# Defect formation energy and gap between filled and empty levels of point defects in crystals that contain selenium

What this table holds is the defect formation energy and gap between filled and empty levels of 9 point defects in crystals that contain selenium. None of it is measured: every value comes from r2SCAN calculations run in VASP.

```
crystal,crystal structure,defect,defect formation energy (eV),gap between filled and empty levels (eV)
Be4Se3S,P-43m,"O interstitial, cell of 65 atoms",-0.37,2.73
CdSn3Se4,R-3m,"Cd-on-Sn antisite (site 2 of 2), cell of 32 atoms",-0.37,0.10
Zn2CdHg3Se3S3,P31m,"S-on-Se antisite, cell of 36 atoms",-0.07,0.54
Al2Se3,Cc,"He interstitial, cell of 31 atoms",0.60,2.52
ZrPtSn2Se4S4,–,"Sn-on-Se antisite (next to 1 Pt and 2 Sn), sheet, cell of 36 atoms",1.35,0.70
ZnHg3Te2Se2,Cm,"Te-on-Zn antisite, cell of 32 atoms",2.27,0.10
GeSnSeS,R3m,"Sn interstitial, cell of 29 atoms",2.49,0.06
Cd4Hg2Se5S,Cm,"Cd vacancy (site 1 of 4), cell of 35 atoms",3.41,0.00
LaCuSeO,P4/nmm,"La vacancy, cell of 31 atoms",9.21,0.00
```

If you sort by defect formation energy, the gaps between filled and empty levels tend to drop as you go, so a higher defect formation energy mostly goes with a smaller gap between filled and empty levels. Compare the He interstitial in Al2Se3 with the Cd-on-Sn antisite in CdSn3Se4. The defect formation energy is higher for the He interstitial in Al2Se3 (0.60 eV against -0.37 eV), but the gap between filled and empty levels of the He interstitial in Al2Se3 is larger (2.52 eV against 0.10 eV).

The energies are for atoms exchanged with the pure elements, and the defects are neutral.